We calculate the Young's modulus and Grüneisen parameter of 13 crystals that contain selenium with PET-OMAD-S in UPET, and the following table reports the results.

```json
[
  {"crystal": "Pb4SeS3", "structure": "Pm-3m", "Young's modulus (GPa)": 64.0, "Grüneisen parameter at 300 K": 2.7},
  {"crystal": "LaY3Se4", "structure": "Pm-3m", "Young's modulus (GPa)": 68.6, "Grüneisen parameter at 300 K": 2.2},
  {"crystal": "Tl2Bi2TeSe3", "structure": "Cm", "Young's modulus (GPa)": 45.6, "Grüneisen parameter at 300 K": 1.7},
  {"crystal": "PtBiSe", "structure": "P2_13", "Young's modulus (GPa)": 94.2, "Grüneisen parameter at 300 K": 1.6},
  {"crystal": "FeSeS", "structure": "Pmn2_1", "Young's modulus (GPa)": 265.9, "Grüneisen parameter at 300 K": 1.5},
  {"crystal": "Na2Se", "structure": "antifluorite", "Young's modulus (GPa)": 34.7, "Grüneisen parameter at 300 K": 1.5},
  {"crystal": "K4TeSe", "structure": "P4/mmm", "Young's modulus (GPa)": 20.5, "Grüneisen parameter at 300 K": 1.4},
  {"crystal": "Ca2TeSe", "structure": "P4/mmm", "Young's modulus (GPa)": 70.3, "Grüneisen parameter at 300 K": 1.3},
  {"crystal": "Sr2TeSe", "structure": "P4/mmm", "Young's modulus (GPa)": 56.7, "Grüneisen parameter at 300 K": 1.3},
  {"crystal": "K8Te3Se", "structure": "Pm-3m", "Young's modulus (GPa)": 18.9, "Grüneisen parameter at 300 K": 1.2},
  {"crystal": "Be4Se3S", "structure": "P-43m", "Young's modulus (GPa)": 132.3, "Grüneisen parameter at 300 K": 0.8},
  {"crystal": "Zn3HgSe4", "structure": "P-43m", "Young's modulus (GPa)": 63.8, "Grüneisen parameter at 300 K": 0.7},
  {"crystal": "Mg3ZnSe4", "structure": "P-43m", "Young's modulus (GPa)": 42.3, "Grüneisen parameter at 300 K": 0.5}
]
```

For the Young's modulus, FeSeS marks the upper end of the table at 265.9 GPa, and K8Te3Se marks the lower end at 18.9 GPa. Across the table, the Young's modulus and the Grüneisen parameter vary without a recognizable pattern. Pb4SeS3 and Zn3HgSe4 have nearly the same Young's modulus, 64.0 GPa and 63.8 GPa, yet their Grüneisen parameter differs clearly: 2.7 against 0.7. The mean Young's modulus is 154.1 GPa among the 3 crystals that contain sulfur and 51.6 GPa among the others.